## Table of mean nearest-neighbour distance and work function for films with (11-20) faces

Here we look at 11 films with (11-20) faces. Their mean nearest-neighbour distance and work function were calculated in the unnamed plane-wave code with r2SCAN, and the table below shows the results.

| crystal | crystal structure | film | mean nearest-neighbour distance (Å) | work function (eV) |
|---|---|---|---|---|
| NbSiC2(11-20) | R3m | 9.6 Å | 1.9068 | 3.944 |
| TiWC2(11-20) | P-6m2 | 5.4 Å | 2.0231 | 4.305 |
| Nb3VC2(11-20) | P3m1 | 7.7 Å | 2.0691 | 3.341 |
| TaWC(11-20) | P3m1 | 4.6 Å | 2.0808 | 3.761 |
| Ta2AlC(11-20) | P6_3/mmc | 6.1 Å | 2.2380 | 3.755 |
| AlCu(11-20) | R-3m | 8.2 Å | 2.5408 | 4.571 |
| NiBi(11-20) | NiAs type | 8.2 Å | 2.5987 | 4.387 |
| ScInCu(11-20) | P6_3/mmc | 9.0 Å | 2.6993 | 4.340 |
| AgAuPdSn(11-20) | – | 8 Å, Ag at the surface | 2.7258 | 4.726 |
| BaSi2(11-20) | CdI2 type | 8.2 Å | 2.7571 | 2.988 |
| Ag(11-20) | P6_3/mmc | 8.6 Å | 2.8289 | 4.122 |

The work function and the mean nearest-neighbour distance do not appear to be related in any clear way for these crystals. TiWC2(11-20) and ScInCu(11-20) have nearly equal work functions, 4.305 eV and 4.340 eV, yet quite different mean nearest-neighbour distances, 2.0231 Å and 2.6993 Å. Of all the crystals here, AgAuPdSn(11-20) has the largest work function (4.726 eV), while BaSi2(11-20) has the smallest (2.988 eV).